This table holds calculated values of the estimated Vickers hardness and mean nearest-neighbour distance for 10 crystals of space group Cm that contain nitrogen. The calculations were done in UPET at the PET-OMat-S level.

| crystal | estimated Vickers hardness (GPa) | mean nearest-neighbour distance (Å) |
|---|---|---|
| In4As2PN | 4.38 | 2.4169 |
| In6PN5 | 6.59 | 2.2141 |
| Al4As2PN | 7.41 | 2.1748 |
| AlIn2N3 | 10.60 | 2.0175 |
| Al3Ga3P2N4 | 12.43 | 2.0116 |
| AlGa4InN6 | 14.68 | 1.9586 |
| Al4Ga4AsN7 | 13.03 | 1.9427 |
| Al2Ga3InN6 | 14.95 | 1.9392 |
| Al6PN5 | 13.60 | 1.9385 |
| Al2GaB3N6 | 20.64 | 1.6507 |

For the mean nearest-neighbour distance, the two extremes are In4As2PN, at 2.4169 Å, and Al2GaB3N6, at 1.6507 Å. Crystals with a larger mean nearest-neighbour distance mostly have a lower estimated Vickers hardness, although this is a tendency rather than a strict rule. Compare AlGa4InN6 with Al4Ga4AsN7. Although the mean nearest-neighbour distance of AlGa4InN6 (1.9586 Å) is larger than that of Al4Ga4AsN7 (1.9427 Å), the estimated Vickers hardness of AlGa4InN6 (14.68 GPa) is higher than that of Al4Ga4AsN7 (13.03 GPa).

It is worth remembering that not all crystals considered here are known to be makeable. Calculations of this kind cannot settle that, and some exist only on paper.